### Table of outward shift of the neighbours and maximum shift of a host atom for point defects in crystals that contain carbon

For 20 point defects in crystals that contain carbon, the outward shift of the neighbours and maximum shift of a host atom were calculated with PET-OMat-S, using UPET, and are collected in the table.

| crystal | crystal structure | defect | mean outward shift of neighbours (Å) | max. shift of a host atom (Å) |
|---|---|---|---|---|
| Si2Ge3C | P3m1 | C vacancy, cell of 23 atoms | −0.241 | 1.355 |
| SiC | zinc blende | C-on-Si antisite, cell of 54 atoms | −0.202 | 0.202 |
| Nb3C2I | P-3m1 | I-on-Nb antisite (6-fold site), cell of 24 atoms | 0.021 | 0.048 |
| TiTa3C4 | Pmmm | Ti-on-Ta antisite (site 1 of 2), cell of 32 atoms | −0.013 | 0.016 |
| Nb3CN2 | R32 | C vacancy, cell of 23 atoms | 0.020 | 0.022 |
| Si7C | P-43m | Si-on-C antisite, cell of 32 atoms | 0.362 | 0.362 |
| Si3Ge3SnC | Pmm2 | Ge vacancy (next to 2 Si and 2 Sn), cell of 31 atoms | −0.404 | 1.484 |
| YB2C2 | P4/mbm | C vacancy, cell of 29 atoms | 0.066 | 0.544 |
| Ta2CN | Cmc2_1 | Ta vacancy, cell of 31 atoms | 0.148 | 0.185 |
| HfNbCN | R3m | C-on-N antisite, cell of 28 atoms | −0.030 | 0.049 |
| GeSiC2 | R3m | C-on-Si antisite, cell of 28 atoms | −0.221 | 0.230 |
| Zr3CN | R3c | C-on-N antisite, cell of 30 atoms | 0.017 | 0.021 |
| SiC7 | P-42m | C vacancy (site 2 of 3), −1% biaxial strain in the (001) plane, cell of 31 atoms | −0.017 | 0.282 |
| TaSiC2 | P6_3mc | Si vacancy, cell of 31 atoms | 0.240 | 0.280 |
| NbC | zinc blende | C vacancy, cell of 31 atoms | −0.122 | 0.122 |
| Ca2Si3C | R32 | Ca vacancy (next to 2 C, 6 Ca and 12 Si), cell of 23 atoms | −0.005 | 0.162 |
| Ti2Ta2C3 | R3m | C vacancy (site 2 of 3), cell of 27 atoms | 0.056 | 0.075 |
| WSiC2 | P6_3mc | Si-on-C antisite (next to 3 Si and 1 W), cell of 32 atoms | 0.296 | 0.611 |
| Ti3Nb2CN4 | Cm | N vacancy (site 3 of 4), cell of 29 atoms | 0.089 | 0.176 |
| YbC6 | P6_3/mmc | Yb vacancy, cell of 55 atoms | 0.030 | 0.094 |

No consistent tendency links the maximum shift of a host atom to the outward shift of the neighbours among the listed crystals. The 3 crystals that contain germanium have a mean maximum shift of a host atom of 1.023 Å, against 0.191 Å for the remaining crystals.